## Ionisation energy, minimum direct gap and electron affinity for a set of sheets that contain zirconium

For 6 sheets that contain zirconium, the ionisation energy, minimum direct gap and electron affinity given below were obtained from LDA calculations carried out in PySCF 2.15.1. The calculations were performed on structures relaxed beforehand with PBE+D3(BJ).

```json
[
  {"crystal": "ZrS2", "form": "parallel, S over a deeper S", "ionisation energy (eV)": 6.715, "minimum direct gap (eV)": 1.5, "electron affinity (eV)": 5.8},
  {"crystal": "ZrSeS", "form": "turned 180°, S over Zr", "ionisation energy (eV)": 5.952, "minimum direct gap (eV)": 1.1, "electron affinity (eV)": 5.5},
  {"crystal": "ZrSe2", "form": "single layer", "ionisation energy (eV)": 5.734, "minimum direct gap (eV)": 1.0, "electron affinity (eV)": 5.5},
  {"crystal": "ZrHfSe4", "form": "single layer", "ionisation energy (eV)": 5.729, "minimum direct gap (eV)": 0.4, "electron affinity (eV)": 5.4},
  {"crystal": "ZrNCl", "form": "2 layers", "ionisation energy (eV)": 6.988, "minimum direct gap (eV)": 2.1, "electron affinity (eV)": 5.2},
  {"crystal": "ZrBrN", "form": "turned 180°, Br over N", "ionisation energy (eV)": 6.489, "minimum direct gap (eV)": 2.0, "electron affinity (eV)": 5.0}
]
```

A larger minimum direct gap is, for most entries, accompanied by a higher ionisation energy. The trend does not hold for ZrBrN and ZrS2. Although the minimum direct gap of ZrBrN, 2.0 eV, is larger than that of ZrS2, 1.5 eV, the ionisation energy of ZrBrN (6.489 eV) is lower than that of ZrS2 (6.715 eV).